## Data set on crystals that contain platinum, with mean nearest-neighbour distance and density

The values below were calculated, not measured. They cover mean nearest-neighbour distance and density for 16 crystals that contain platinum and were obtained with PBEsol in GPAW. The mean atomic mass was not calculated but followed from the formula.

```
crystal,structure,mean nearest-neighbour distance (Å),density (g/cm³),mean atomic mass (u)
NiPt2RuGe4,Pm,2.4445,11.51,105.1
CoPtSi2,Pmn2_1,2.3241,9.72,77.5
CoPtGe,half-Heusler,2.4251,12.35,108.9
NiPd2PtSi4,Pm,2.3769,8.56,72.4
Cu2PdPtO4,P2/m,1.9449,9.30,61.6
AgPt,P-3m1,2.7707,16.04,151.5
PtSn,NiAs type,2.7305,13.04,156.9
Pt2Re2SnSb,R3m,2.6155,14.47,167.2
YZnPt,I4mm,2.7939,10.42,116.5
Pd2PtRuGe4,Pm,2.4620,10.63,99.9
NaInPtPb,F-43m,2.9742,11.07,135.0
BaSrAl2Pt2,Pmm2,2.7855,7.25,111.5
Pt2BiP3,P2_1,2.3601,10.79,115.3
Hf2NiPtSi2,P2_1/m,2.4829,12.23,111.2
InCuAgPt,Pmmm,2.7724,12.70,120.3
Al6CoPt3,P3m1,2.4868,8.74,80.6
```

In most pairs of crystals, the one with the higher mean atomic mass also had the larger mean nearest-neighbour distance. Against this tendency, Pt2BiP3 had a higher mean atomic mass than Al6CoPt3 (115.3 u and 80.6 u) but a smaller mean nearest-neighbour distance (2.3601 Å and 2.4868 Å). In mean nearest-neighbour distance, the table spanned 1.9449 Å (Cu2PdPtO4) to 2.9742 Å (NaInPtPb).